This section turns to 11 crystals of space group P3m1, whose density, mean nearest-neighbour distance and density of states near the Fermi level were computed with r2SCAN as implemented in the unnamed code and are listed in the table that follows. Unlike the other columns, the mean atomic mass is not calculated but simply follows from the formula of each crystal.

| crystal | density (g/cm³) | mean nearest-neighbour distance (Å) | DOS within 0.2 eV of the Fermi level (states/eV per atom) | mean atomic mass (u) |
|---|---|---|---|---|
| MoSi2C3 | 4.7 | 1.909 | 0.2 | 31.4 |
| TiTaSi2C4 | 5.7 | 1.940 | 0.3 | 41.6 |
| TiRuCN | 7.2 | 2.021 | 0.5 | 43.7 |
| NbGaN2 | 6.3 | 1.985 | 0.4 | 47.7 |
| Si4Ge2PbC3 | 5.5 | 2.111 | 0.2 | 50.1 |
| AlCuAg | 7.4 | 2.610 | 0.3 | 66.1 |
| ZrHfNbN3 | 9.8 | 2.232 | 0.3 | 67.4 |
| ZrHfRuN3 | 10.4 | 2.202 | 0.3 | 68.8 |
| MgGeBiN | 6.1 | 2.151 | 0.1 | 80.0 |
| CoPd2W2Si4 | 9.2 | 2.390 | 0.6 | 83.5 |
| ZrHf3Al2C2 | 8.7 | 2.451 | 0.3 | 88.1 |

The highest density in the table is found for ZrHfRuN3, namely 10.4 g/cm³, and the lowest for MoSi2C3, namely 4.7 g/cm³. The mean nearest-neighbour distance and the density broadly move together in this set, so that crystals with a larger mean nearest-neighbour distance mostly show a higher density as well. AlCuAg runs against this tendency: its mean nearest-neighbour distance of 2.610 Å is larger than that of ZrHfRuN3 (2.202 Å), yet its density, 7.4 g/cm³, is lower than the 10.4 g/cm³ found for ZrHfRuN3. The 3 crystals that contain zirconium have a mean density of 9.6 g/cm³, while the remaining ones have a mean of 6.5 g/cm³.